**Mean nearest-neighbour distances for a set of crystals of three elements**

This table holds calculated mean nearest-neighbour distances for 11 crystals of three elements. The calculations used r2SCAN and were run in the unnamed plane-wave code. The atomic mass column is taken from the formula. It was not calculated.

| crystal | structure | mean atomic mass (u) | mean nearest-neighbour distance (Å) |
|---|---|---|---|
| TiZnN2 | P3m1 | 35.3 | 1.9806 |
| TaMoO4 | Cmmm | 56.8 | 1.9996 |
| ZrHf3O8 | Pmm2 | 62.9 | 2.0615 |
| Ga2CoNi | P4mm | 64.3 | 2.4759 |
| CdSn5S6 | C2/m | 74.9 | 2.7456 |
| ZnCd2Se3 | I2_12_12_1 | 87.9 | 2.5856 |
| RbTe2Se6 | R-3m | 90.5 | 2.7159 |
| Ta3MoN2 | P3m1 | 111.1 | 2.1564 |
| RbInTe2 | I4/mcm | 113.9 | 3.0582 |
| GeSn3Te4 | R3m | 117.4 | 2.9374 |
| Hf5CuSn3 | P6_3/mcm | 145.8 | 2.8025 |

- In most cases, the crystal with the larger mean nearest-neighbour distance also has the higher mean atomic mass.
- The tendency does not hold for CdSn5S6 and Ta3MoN2. Here CdSn5S6 has the larger mean nearest-neighbour distance, 2.7456 Å against 2.1564 Å, but a lower mean atomic mass, 74.9 u against 111.1 u.
- Another case is RbInTe2 compared with Hf5CuSn3. RbInTe2 has the larger mean nearest-neighbour distance of the two, 3.0582 Å, while Hf5CuSn3 has 2.8025 Å. However, the mean atomic mass of RbInTe2 is 113.9 u, which is lower than the value for Hf5CuSn3, 145.8 u.
- For RbInTe2 the mean nearest-neighbour distance is 3.0582 Å, the largest value here. For TiZnN2 it is 1.9806 Å, the smallest value.